# Band gaps of crystals of space group Pbcn

We calculated the band gaps of 12 crystals of space group Pbcn. The method was HSE06@PBE, and the program was GPAW. Before these calculations, all structures had been relaxed with PBEsol. Unlike the other columns, the mean atomic mass follows directly from the formula.

```
crystal  mean atomic mass (u)  band gap (eV)
Al2O3                   20.39          7.432
MgNb2O6                 34.01          5.642
ZnF2                    34.46          6.193
Ga2O3                   37.49          4.139
ZrO2                    41.07          5.808
Y2O3                    45.16          6.205
TaAlO4                  45.32          5.289
SnO2                    50.24          2.999
ZrS2                    51.78          1.586
Y2S3                    54.80          3.078
La2O3                   65.16          5.740
ZrSe2                   83.06          0.914
```

The band gap ranges from 0.914 eV for ZrSe2 to 7.432 eV for Al2O3. Crystals with a higher mean atomic mass mostly have a smaller band gap. There are exceptions.

Compare Y2O3 and MgNb2O6: mean atomic mass 45.16 u and 34.01 u, band gap 6.205 eV and 5.642 eV. Here the crystal with the higher mean atomic mass has the larger band gap, against the trend. La2O3 and Ga2O3 also break the trend. The mean atomic mass of La2O3 is higher, at 65.16 u against 37.49 u. But the band gap of La2O3 is larger, at 5.740 eV against 4.139 eV.